The band gap and effective hole mass in this table belong to 6 crystals that contain tungsten and result from calculations with revTPSS in VASP. You start from structures that were already relaxed with r2SCAN+D3(BJ). The column with the mean atomic mass follows from the formula and does not depend on the calculations.

```
crystal       structure  band gap (eV)  mean atomic mass (u)  hole mass (mₑ)
WS2                 R3m           1.05                 82.65             0.7
W2Mo2TeSe4S3         Pm           0.76                 91.60             1.0
WMoTeSe2S            Pm           0.74                 99.57             1.0
W4Se5S3            P3m1           0.70                102.20             0.8
W2Mo2Te3Se4S         Pm           0.70                107.53             1.2
WMoTe2Se2            Pm           0.79                115.49             1.4
```

Sort the table by mean atomic mass, and the effective hole mass mostly increases along with it. W4Se5S3 does not fit this tendency: its mean atomic mass is higher than that of W2Mo2TeSe4S3 (102.20 u against 91.60 u), yet its effective hole mass is smaller, 0.8 mₑ against 1.0 mₑ.